### Band gaps on the k-point mesh across crystals of four elements

These are calculated values, not measured ones: band gaps on the k-point mesh for 6 crystals of four elements, computed with r2SCAN using VASP. All geometries come from an earlier relaxation with PBE+U. A gap below 0.1 eV counts as zero. The mean atomic mass column needs no calculation, since it is fixed by the formula.

```
crystal     structure  mean atomic mass (u)  gap on the k-point mesh (eV)
Ba6VMn3O14       Amm2                 52.66                          0.00
Sr2VMnO6         C2/m                 37.71                          0.00
Li2V3BiO8        C2/c                 35.98                          0.20
Na2MnGe3O9     P6_3/m                 30.85                          2.73
Mg2NiAs2O8     P2_1/c                 29.63                          3.05
KNiSiO4          P6_3                 27.12                          1.42
```

There is a tendency for the mean atomic mass to be lower where the band gap on the k-point mesh is larger. An exception to this is Na2MnGe3O9 compared with KNiSiO4. Its band gap on the k-point mesh is larger (2.73 eV against 1.42 eV), and still its mean atomic mass (30.85 u) is higher than that of KNiSiO4 (27.12 u). Averaged over the 3 entries that contain vanadium, the band gap on the k-point mesh is 0.07 eV. The remaining crystals average 2.40 eV.